Here we compare 8 crystals of space group I-42m. We calculate their formation energy and maximum zone-centre phonon frequency without LO shift with PBEsol, using the unnamed code.

```
crystal     formation energy (eV/atom)  max. phonon at Γ, no LO shift (cm⁻¹)
KLaHf2O6                         −3.29                                798.42
BaZr2SnO6                        −2.90                                776.80
LaAl2FeO6                        −2.60                                770.89
Zr2HfTiS8                        −1.34                                396.78
GaCu2BS4                         −0.49                                648.46
Cu2PS4                           −0.29                                505.36
Cu2HgSiSe4                       −0.28                                398.52
Al4GeSb2Se                       −0.19                                351.03
```

Crystals with a higher maximum zone-centre phonon frequency without LO shift mostly have a lower formation energy. The tendency fails for Cu2PS4 against Zr2HfTiS8: the maximum zone-centre phonon frequency without LO shift of Cu2PS4 is higher (505.36 cm⁻¹ versus 396.78 cm⁻¹), and still its formation energy is higher (−0.29 eV/atom versus −1.34 eV/atom). The 3 crystals that contain oxygen have a mean maximum zone-centre phonon frequency without LO shift of 782.04 cm⁻¹, while the others average 460.03 cm⁻¹.